Computed values of density, elastic constant C44 and elastic constant C13, crystals of three elements

This table holds the calculated density, elastic constant C44 and elastic constant C13 of 6 crystals of three elements. The calculations were done in GPAW 26.7.0 at the PBEsol level.

<table>
<tr><th>crystal</th><th>structure</th><th>density (g/cm³)</th><th>C44 (GPa)</th><th>C13 (GPa)</th></tr>
<tr><td>TaMoC2</td><td>P4/mmm</td><td>11.81</td><td>166.01</td><td>133</td></tr>
<tr><td>LiScS2</td><td>R-3m</td><td>2.78</td><td>32.08</td><td>29</td></tr>
<tr><td>Ta2PtW</td><td>P4/mmm</td><td>18.69</td><td>113.58</td><td>236</td></tr>
<tr><td>Al3Sb2As</td><td>I-4m2</td><td>4.10</td><td>40.05</td><td>45</td></tr>
<tr><td>NaSbO3</td><td>P4/mbm</td><td>5.53</td><td>95.41</td><td>68</td></tr>
<tr><td>TiSi3C4</td><td>P3m1</td><td>3.39</td><td>47.69</td><td>101</td></tr>
</table>

Ta2PtW has the highest density of all entries (18.69 g/cm³), while LiScS2 has the lowest (2.78 g/cm³). Crystals with a higher density mostly have a higher elastic constant C44 as well. An exception: Ta2PtW has a density of 18.69 g/cm³ and TaMoC2 one of 11.81 g/cm³, so the density of Ta2PtW is higher. Even so, the elastic constant C44 of Ta2PtW (113.58 GPa) is lower than that of TaMoC2 (166.01 GPa).